## Calculated net spin moment per atom, volume per atom and formation energy for crystals that contain manganese

For 8 crystals that contain manganese, the net spin moment per atom, volume per atom and formation energy were obtained from PBE calculations carried out in VASP, and the results are compiled below.

```
crystal      structure  net moment per atom (μB)  volume per atom (Å³)  formation energy (eV/atom)
MnCu2P        I4_1/amd                     0.000                 12.47                      -0.199
Mn20Al3B6        Fm-3m                     0.667                 10.27                      -0.246
MnFe4AsC2       I4/mcm                     0.950                  9.88                       0.206
Ta3Mn2B         P4_132                     0.000                 14.81                      -0.020
BaMn2Al9          C2/c                     0.339                 19.30                      -0.025
ZrMn2Al6Fe4       Immm                     0.830                 13.90                      -0.364
MnNiSb6           C2/m                     0.000                 24.83                      -0.084
MnCdTe2           C2/m                     0.000                 26.41                      -0.174
```

As a general tendency, crystals whose net spin moment per atom is larger have a smaller volume per atom. This tendency is not followed by BaMn2Al9 and MnCu2P. Although the net spin moment per atom of BaMn2Al9 is larger (0.339 μB against 0.000 μB), its volume per atom of 19.30 Å³ is larger than the 12.47 Å³ of MnCu2P.